Calculated ionisation energy and electron affinity for sheets that contain selenium

Here we collect 8 sheets that contain selenium. For each, the ionisation energy and electron affinity were calculated with LDA, using GPAW 26.7.0. The crystal structures used here had been relaxed beforehand with r2SCAN+D3(BJ).

```json
[
  {"crystal": "PtSnSe2S2", "form": "2 layers", "ionisation energy (eV)": 6.06, "electron affinity (eV)": 5.02},
  {"crystal": "WMoSe2S2", "form": "single layer", "ionisation energy (eV)": 5.75, "electron affinity (eV)": 4.25},
  {"crystal": "Mo2SeS3", "form": "2 layers", "ionisation energy (eV)": 5.26, "electron affinity (eV)": 4.24},
  {"crystal": "ZrHf2Se4S2", "form": "single layer", "ionisation energy (eV)": 5.96, "electron affinity (eV)": 5.31},
  {"crystal": "ZrHf3Se8", "form": "2 layers", "ionisation energy (eV)": 5.74, "electron affinity (eV)": 5.41},
  {"crystal": "MoSe2", "form": "3 layers", "ionisation energy (eV)": 5.28, "electron affinity (eV)": 4.30},
  {"crystal": "PtSeS", "form": "single layer", "ionisation energy (eV)": 6.10, "electron affinity (eV)": 4.70},
  {"crystal": "Hf2TeSe2S", "form": "2 layers", "ionisation energy (eV)": 5.18, "electron affinity (eV)": 5.15}
]
```

We find no clear connection between the electron affinity and the ionisation energy in these crystals. ZrHf3Se8 has the largest electron affinity of the table, 5.41 eV. At the other end is Mo2SeS3, with 4.24 eV.